I ran r2SCAN calculations in VASP for 6 crystals of space group I4/mmm, and the table collects the resulting Fermi velocity, transverse speed of sound and elastic constant C13.

| crystal | mean Fermi velocity (×10⁵ m/s) | transverse speed of sound (km/s) | C13 (GPa) |
|---|---|---|---|
| V2Ga | 2.894 | 3.6 | 112.4 |
| Cr2Ga | 3.061 | 3.7 | 147.3 |
| V2Sn | 3.363 | 3.2 | 113.3 |
| HfAl3 | 6.936 | 3.8 | 53.3 |
| InAu2 | 12.008 | 0.9 | 96.5 |
| Si | 18.583 | 4.8 | 44.6 |

The Fermi velocity and the elastic constant C13 broadly run in opposite directions here. A higher Fermi velocity usually means a lower elastic constant C13, though not in every case. Cr2Ga and V2Ga are a case where the trend breaks. Although Cr2Ga has the higher Fermi velocity, at 3.061 ×10⁵ m/s versus 2.894 ×10⁵ m/s, its elastic constant C13 is higher, at 147.3 GPa versus 112.4 GPa. The Fermi velocity is highest for Si, with 18.583 ×10⁵ m/s, and lowest for V2Ga, with 2.894 ×10⁵ m/s.